### Calculated density of states near the Fermi level and work function for films that contain aluminium

Listed are 8 films that contain aluminium with their density of states near the Fermi level and work function, as calculated with r2SCAN in VASP. The crystal structures were relaxed beforehand with LDA.

```
crystal	crystal structure	film	DOS within 0.2 eV of the Fermi level (states/eV per atom)	work function (eV)
Ti3AlCu2(010)	Pmmn	12.5 Å	0.72	3.650
TiAl2Ru3(110)	–	12 Å, Ti at the surface	0.59	4.752
Al5W(10-10)	P6_322	4.2 Å	0.66	4.571
AlRu(110)	CsCl type	10.5 Å	0.87	4.771
AlCo(110)	CsCl type	5.9 Å	0.69	4.887
Al2CuAg(110)	P4mm	6.0 Å	0.35	4.383
AlCoW(0001)	P3_112	4.3 Å	0.60	4.602
MgAl2Ru3(110)	–	12 Å, Mg at the surface	1.00	3.968
```

No clear link between the density of states near the Fermi level and the work function appears here. The largest work function is found for AlCo(110) and the smallest work function for Ti3AlCu2(010), at 4.887 eV and 3.650 eV.